# Computed values for films with (110) faces: ionisation energy and minimum direct gap

The table lists the ionisation energy and minimum direct gap of 18 films with (110) faces, calculated with HSE06@PBE in GPAW 26.7.0. Before these calculations, the structures had been relaxed with PBE.

```
crystal	crystal structure	film	ionisation energy (eV)	minimum direct gap (eV)
BaSrO2(110)	P4/mmm	10.9 Å	4.3	3.275
Pb2SeS(110)	P4mm	18.4 Å	4.8	1.436
Pb3SeS2(110)	I4/mmm	6.1 Å	4.8	1.946
InSb(110)	–	9 Å, Sb at the surface	4.8	1.156
Na2Te(110)	antifluorite	10.4 Å	5.2	2.815
GeSiC2(110)	I-42d	7.9 Å, H-capped	5.4	3.246
ZnSe2(110)	Pa-3	6.7 Å	5.6	1.577
CsI(110)	CsCl type	6.6 Å	5.7	4.293
SiC(110)	zinc blende	7.7 Å, H-capped	5.7	3.163
CdTe(110)	zinc blende	4.7 Å	5.9	2.610
Ga2InP3(110)	Cmc2_1	3.9 Å	6.1	3.090
NaS2(110)	I-42d	10.3 Å	6.1	2.924
YNbO4(110)	C2/c	9.6 Å	6.6	5.570
KNaCl2(110)	–	8 Å, K at the surface	6.6	5.582
LiGaS2(110)	I-42d	10.0 Å	7.1	3.817
GeSnO4(110)	I4_1md	7.0 Å	9.3	3.246
SiO2(110)	rutile	15.0 Å	9.3	5.815
K2SiF6(110)	Fm-3m	5.8 Å	10.1	8.795
```

No crystal in the table has a minimum direct gap above that of K2SiF6(110), which is 8.795 eV, and none has one below that of InSb(110), which is 1.156 eV. The minimum direct gap mostly follows the ionisation energy: crystals with a higher ionisation energy generally show a larger minimum direct gap. The trend does not hold for CdTe(110) and BaSrO2(110). Although CdTe(110) has the higher ionisation energy, 5.9 eV compared with 4.3 eV, its minimum direct gap of 2.610 eV is smaller than that of BaSrO2(110), 3.275 eV. Likewise, the tendency does not hold for NaS2(110) and GeSiC2(110). NaS2(110) has the higher ionisation energy of the two (6.1 eV, while GeSiC2(110) has 5.4 eV), and yet its minimum direct gap (2.924 eV) is smaller than that of GeSiC2(110) (3.246 eV).